**Outward shift of the neighbours, density of states near the Fermi level and defect formation energy of point defects in crystals that contain scandium from calculation**

The following table summarizes the outward shift of the neighbours, density of states near the Fermi level and defect formation energy calculated for 11 point defects in crystals that contain scandium, where every calculation used PBEsol in Quantum ESPRESSO 7.5.

```
crystal    crystal structure                                                                  defect  mean outward shift of neighbours (Å)  DOS within 0.4 eV of the Fermi level (states/eV per atom)  defect formation energy (eV)
YSc                  WC type  Sc vacancy, −2.4% biaxial strain in the (0001) plane, cell of 35 atoms                                  0.02                                                      1.685                           1.8
ScAg               CsCl type                                            Ag vacancy, cell of 31 atoms                                 -0.06                                                      1.002                           0.9
Sc5Si3              P6_3/mcm                             Sc vacancy (15-fold site), cell of 31 atoms                                  0.01                                                      0.751                           2.3
ScCd3               P6_3/mmc                                            Sc vacancy, cell of 23 atoms                                 -0.07                                                      0.584                           0.6
ScV4N5                P4/mmm                               N vacancy (4-fold site), cell of 29 atoms                                 -0.05                                                      0.569                           3.3
ScAl2            cubic Laves                                            Sc vacancy, cell of 23 atoms                                  0.01                                                      0.501                           2.6
ScRuP                  P-62m                                     Sc-on-Ru antisite, cell of 27 atoms                                  0.06                                                      0.415                           0.7
CsScBr2Cl               Cmmm  Sc vacancy, +2.25% biaxial strain in the (110) plane, cell of 29 atoms                                  0.13                                                      0.401                          -0.8
Sc2InBiN4             P4/mmm                     N vacancy (next to 2 In and 4 Sc), cell of 31 atoms                                  0.05                                                      0.239                           2.5
ScTiN2                  R-3m                                            Sc vacancy, cell of 27 atoms                                  0.08                                                      0.236                           4.7
YSc2N3                 P-3m1                              N vacancy (next to 6 Sc), cell of 23 atoms                                  0.07                                                      0.181                           3.6
```

Of all entries, the Sc vacancy in CsScBr2Cl shows the largest outward shift of the neighbours, 0.13 Å, and the Sc vacancy in ScCd3 the smallest, -0.07 Å. The outward shift of the neighbours tends to decrease as the density of states near the Fermi level increases, so that crystals whose density of states near the Fermi level is higher mostly show a smaller outward shift of the neighbours. Not all pairs follow the trend. For the Sc vacancy in YSc, the density of states near the Fermi level is higher than for the Sc vacancy in ScCd3 (1.685 states/eV per atom against 0.584 states/eV per atom), while the outward shift of the neighbours of the Sc vacancy in YSc (0.02 Å) is larger than that of the Sc vacancy in ScCd3 (-0.07 Å).

Defect energies are for neutral defects and for atoms exchanged with the pure elements.